Films that contain ruthenium: surface energy, work function and mean nearest-neighbour distance

Listed here are 7 films that contain ruthenium together with their surface energy, work function and mean nearest-neighbour distance, each obtained from an r2SCAN+rVV10 calculation in the unnamed plane-wave code.

| crystal | crystal structure | film | surface energy (J/m²) | work function (eV) | mean nearest-neighbour distance (Å) |
|---|---|---|---|---|---|
| ThRu2Ge2(100) | I4/mmm | 8.5 Å | 2.212 | 4.3 | 2.547 |
| ZrRuP(001) | Pnma | 10.9 Å | 2.720 | 3.5 | 2.481 |
| RuWN(100) | P4/nmm | 7.0 Å | 3.217 | 4.7 | 2.179 |
| NiRuSi4(101) | P4/mmm | 6.4 Å | 1.422 | 5.2 | 2.300 |
| PdRu3(111) | Cu3Au type | 4.4 Å | 2.455 | 5.3 | 2.555 |
| Al6CoNi3Ru2(010) | Cmmm | 12.5 Å | 2.266 | 5.0 | 2.448 |
| NiRuGe2(100) | P2_1 | 14.3 Å | 1.853 | 4.5 | 2.409 |

No crystal here exceeds PdRu3(111) in mean nearest-neighbour distance, and none falls below RuWN(100), whose value of 2.179 Å compares with 2.555 Å for PdRu3(111). Within this table there is no discernible connection between the mean nearest-neighbour distance and the surface energy.